Results for films with (010) faces: minimum direct gap, electron affinity and mean nearest-neighbour distance

Below are 14 films with (010) faces, each with its minimum direct gap, electron affinity and mean nearest-neighbour distance as calculated with HSE06 in the unnamed code.

| crystal | crystal structure | film | minimum direct gap (eV) | electron affinity (eV) | mean nearest-neighbour distance (Å) |
|---|---|---|---|---|---|
| ZnCd2Hg2S5(010) | Cm | 6.1 Å | 2.3 | 3.97 | 2.42 |
| Pb7Se2S5(010) | C2/m | 8.5 Å | 1.1 | 3.64 | 2.74 |
| Ag2SiTe3(010) | Cmc2_1 | 3.8 Å | 2.2 | 3.61 | 2.53 |
| TaGaO4(010) | P2/c | 16.7 Å | 5.0 | 3.70 | 1.90 |
| InCdAgSe3(010) | Cm | 6.4 Å | 2.0 | 4.05 | 2.57 |
| Sr2MgSb2(010) | Cmc2_1 | 8.8 Å | 1.4 | 2.05 | 3.01 |
| Ag2SiSe3(010) | Cmc2_1 | 10.8 Å | 2.2 | 3.88 | 2.36 |
| Ga2O3(010) | Pbcn | 7.5 Å | 2.7 | 4.96 | 1.89 |
| Mg2CdSeS2(010) | Cmc2_1 | 7.1 Å | 3.5 | 3.34 | 2.42 |
| SrAgBiSe3(010) | P2_1/m | 10.4 Å | 2.2 | 3.72 | 2.74 |
| BaMgF4(010) | Cmc2_1 | 14.6 Å | 8.6 | 0.87 | 2.08 |
| Mg2Cd3Te3Se2(010) | Cm | 6.7 Å | 2.7 | 3.37 | 2.64 |
| ZnGaAgSe3(010) | Cm | 4.0 Å | 2.9 | 3.29 | 2.39 |
| Mg6Se5S(010) | C2/m | 11.5 Å | 2.1 | 3.43 | 2.59 |

BaMgF4(010) has the largest minimum direct gap in the table, at 8.6 eV, and Pb7Se2S5(010) the smallest, at 1.1 eV. Crystals with a larger minimum direct gap mostly have a smaller mean nearest-neighbour distance.

Mg2Cd3Te3Se2(010) departs from this tendency: its minimum direct gap is larger than that of Ag2SiSe3(010) (2.7 eV against 2.2 eV), yet its mean nearest-neighbour distance is larger (2.64 Å against 2.36 Å). A further exception is SrAgBiSe3(010). Compared with InCdAgSe3(010), it shows a larger minimum direct gap (2.2 eV versus 2.0 eV) but a mean nearest-neighbour distance that is larger (2.74 Å versus 2.57 Å).